For 6 crystals that contain lutetium, the table lists band gap, density and mean nearest-neighbour distance as calculated at the WC level in Quantum ESPRESSO. The mean atomic mass needs no calculation. I derived it from the formula of each crystal. I expect the band gaps from WC to be smaller than measured ones, as is usual for this method.

| crystal | band gap (eV) | mean atomic mass (u) | density (g/cm³) | mean nearest-neighbour distance (Å) |
|---|---|---|---|---|
| LuInN2 (P4/mmm) | 0.000 | 79 | 10.28 | 2.34 |
| LuHf (WC type) | 0.000 | 177 | 12.22 | 3.20 |
| LuNiSb (half-Heusler) | 0.218 | 118 | 10.00 | 2.68 |
| LuAlP2 (P3m1) | 1.517 | 66 | 4.49 | 2.44 |
| Lu2O3 (P-3m1) | 4.348 | 80 | 10.97 | 2.18 |
| LuScF6 (P-3m1) | 6.167 | 42 | 5.56 | 2.12 |

I find the largest value of density for LuHf, 12.22 g/cm³, and the smallest for LuAlP2, 4.49 g/cm³. I see a general tendency for density and mean atomic mass to increase together. LuInN2 and LuNiSb go against this: LuInN2 has the higher density of the two (10.28 g/cm³ against 10.00 g/cm³), yet its mean atomic mass is lower (79 u against 118 u). Density is the mean atomic mass divided by the volume per atom. With the mass in u and the volume in Å³, multiplying by 1.6605 gives the density in g/cm³.